For each of the 10 point defects in crystals that contain oxygen below, the outward shift of the neighbours, maximum shift of a host atom and defect formation energy were calculated with MACE-MPA-0, using MACE.

```
crystal    crystal structure                                                                             defect  mean outward shift of neighbours (Å)  max. shift of a host atom (Å)  defect formation energy (eV)
Zr2HfTiO8              I-42m                                                Hf-on-Zr antisite, cell of 24 atoms                                −0.029                            0.0                         −0.58
LaAlO3                  Imma                                          O vacancy (site 2 of 2), cell of 39 atoms                                 0.130                            0.1                          6.19
PdSeO3                     –                                                Se vacancy, sheet, cell of 19 atoms                                −0.295                            0.7                          3.29
ScInCu2O4              P-3m1        Cu-on-In antisite, −1% biaxial strain in the (0001) plane, cell of 32 atoms                                −0.053                            0.1                          2.72
Mg2GeO4               spinel                                                       Mg vacancy, cell of 27 atoms                                 0.101                            0.1                          7.89
TiO2                P4_2/mnm                Ti vacancy, −1% biaxial strain in the (001) plane, cell of 47 atoms                                 0.133                            0.2                          3.65
BeO                 wurtzite             Be vacancy, +2.4% biaxial strain in the (0001) plane, cell of 35 atoms                                 0.199                            0.2                          7.90
MgZnCdO3                  Cm                                         Cd vacancy (site 1 of 2), cell of 35 atoms                                 0.092                            0.3                          3.42
ZrHfO4                 P-4m2  O vacancy (next to 2 Zr), −1% biaxial strain in the (001) plane, cell of 23 atoms                                 0.006                            0.1                          5.52
SrGeO3      cubic perovskite                                                Ge-on-Sr antisite, cell of 40 atoms                                 0.013                            0.2                          5.32
```

- There is a broad tendency for the outward shift of the neighbours and the defect formation energy to rise together, with some exceptions.
- The Hf-on-Zr antisite in Zr2HfTiO8 and the Se vacancy in PdSeO3 run against this trend. The outward shift of the neighbours of the Hf-on-Zr antisite in Zr2HfTiO8 is larger (−0.029 Å versus −0.295 Å), while its defect formation energy is lower (−0.58 eV versus 3.29 eV).
- The defect formation energy ranges from −0.58 eV for the Hf-on-Zr antisite in Zr2HfTiO8 to 7.90 eV for the Be vacancy in BeO.

All defects are taken as neutral. Their energies refer to exchange of atoms with the pure elements.